For 14 crystals that contain oxygen, we calculated minimum optical phonon frequency and density with MACE-MPA-0 in MACE. The results are in the table. The column with mean atomic mass needs no calculation. The formula fixes it.

| crystal | min. optical phonon at Γ (cm⁻¹) | density (g/cm³) | mean atomic mass (u) |
|---|---|---|---|
| Li8RhO6 (P6_3cm) | 92 | 2.884 | 17.0 |
| RbNaO (P4/nmm) | -135 | 2.995 | 41.5 |
| Ti5NbO10 (Amm2) | 36 | 4.264 | 30.8 |
| MgCo2O3 (P3m1) | 62 | 4.266 | 31.7 |
| NbSi3O8 (Cmmm) | -364 | 4.596 | 25.4 |
| BeCo2O3 (Imm2) | 102 | 4.676 | 29.1 |
| LaCuO2 (R-3m) | 112 | 5.283 | 58.6 |
| GeSnO3 (Amm2) | -239 | 5.716 | 47.9 |
| YTaNbAlO8 (P2) | 68 | 6.010 | 43.1 |
| TaNbV2O8 (C2/m) | -66 | 6.011 | 42.0 |
| K2TaSbO6 (Fm-3m) | 144 | 6.073 | 47.7 |
| La4CoPdO8 (C2/m) | -160 | 6.599 | 60.6 |
| Ba3HfTi2O9 (Amm2) | -249 | 6.635 | 55.3 |
| HfTiWO6 (Imm2) | -66 | 9.013 | 56.2 |

Across the table, the density ranges from 2.884 g/cm³ for Li8RhO6 to 9.013 g/cm³ for HfTiWO6. The density and the mean atomic mass mostly go together: a higher density usually means a higher mean atomic mass.

The trend fails for K2TaSbO6 and LaCuO2. K2TaSbO6 has the higher density of the two, 6.073 g/cm³ against 5.283 g/cm³. Still, its mean atomic mass is lower, at 47.7 u against 58.6 u. The volume per atom of LaCuO2 is 18.42 Å³, and that of K2TaSbO6 is 13.04 Å³. This is why LaCuO2 is less dense despite its heavier atoms. Density is mean atomic mass divided by volume per atom. The mean density is 6.637 g/cm³ for the 3 crystals that contain titanium and 5.010 g/cm³ for the rest. In the table, a negative frequency stands for an imaginary one. An imaginary frequency means that the structure is not stable in this form.